Computed energy above the bulk and mean nearest-neighbour distance of selected single layers

The energy above the bulk and mean nearest-neighbour distance of 16 single layers are given in the table below. None of these values is measured: each was calculated with rev-vdW-DF2 in VASP.

| crystal | energy above the bulk (J/m²) | mean nearest-neighbour distance (Å) |
|---|---|---|
| SiGeSn3C3 | 0.57 | 2.0412 |
| PtO2 | 0.37 | 2.0458 |
| VCrCl2O2 | 0.22 | 2.0911 |
| TiNiBr2O2 | 0.25 | 2.1436 |
| Ni2SbPS6 | 0.38 | 2.2187 |
| ZrS3 | 0.33 | 2.3479 |
| GaSe | 0.25 | 2.4674 |
| MnNiTe2 | 0.46 | 2.5619 |
| In6Se5S | 0.26 | 2.6369 |
| CrTe2 | 0.52 | 2.6894 |
| ZrPbBr6 | 0.16 | 2.6924 |
| MoTe2 | 0.36 | 2.7285 |
| ScSbSe3 | 0.38 | 2.7310 |
| Sc4Te5Se | 0.34 | 2.8004 |
| BaSnPCl | 0.27 | 2.9018 |
| Sb4Te4SeS | 0.39 | 2.9098 |

For these crystals, the energy above the bulk and the mean nearest-neighbour distance seem to vary independently of each other.